## Table of band gaps for crystals with the half-Heusler structure

This table holds calculated band gaps for 8 crystals with the half-Heusler structure. The calculations used PBE and were run in FLEUR MaX-R8.1. The crystal structures used here had been relaxed beforehand with r2SCAN. The mean atomic mass in the table is not a result of the calculations. It follows from the formula of each crystal.

| crystal | mean atomic mass (u) | band gap (eV) |
|---|---|---|
| InCuAu | 125 | 0.00 |
| LuPdBi | 163 | 0.00 |
| InAuBi | 174 | 0.00 |
| MgAuSn | 113 | 0.00 |
| ScAuSn | 120 | 0.15 |
| ZrTeO | 78 | 0.59 |
| ZrSeO | 62 | 0.92 |
| ZrSO | 46 | 1.16 |

Crystals with a higher mean atomic mass mostly have a smaller band gap. ScAuSn does not follow this: its mean atomic mass is higher than that of MgAuSn (120 u against 113 u), yet its band gap is larger (0.15 eV against 0.00 eV). Along ZrSO 1.16 eV, ZrSeO 0.92 eV, ZrTeO 0.59 eV, where one element moves down its group, the band gap falls step by step.